# Band gap, layer spacing and mean nearest-neighbour distance of selected sheets that contain tungsten

Using CP2K 2026.2 at the optB88-vdW level, the band gap, layer spacing and mean nearest-neighbour distance were obtained for 8 sheets that contain tungsten. They are listed below.

| crystal | form | band gap (eV) | layer spacing (Å) | mean nearest-neighbour distance (Å) |
|---|---|---|---|---|
| WTe2 | 2 layers | 0.93 | 7.22 | 2.767 |
| HfWSe4 | 2 layers | 0.00 | 6.56 | 2.603 |
| WTeS | 4 layers | 0.00 | 6.71 | 2.553 |
| W2SeS3 | 2 layers | 1.14 | 6.35 | 2.443 |
| NbWS4 | 2 layers | 0.00 | 6.07 | 2.434 |
| WS2 | parallel, S over W | 1.37 | 6.27 | 2.427 |
| VWS4 | 2 layers | 0.00 | 6.09 | 2.378 |
| WMoBr4O4 | 2 layers | 0.69 | 8.52 | 2.063 |

WMoBr4O4 has the largest layer spacing in the table (8.52 Å) and NbWS4 the smallest (6.07 Å). The mean nearest-neighbour distance does not follow the layer spacing in any evident way in these data. The mean layer spacing is 6.30 Å over the 5 crystals that contain sulfur and 7.43 Å over the remainder.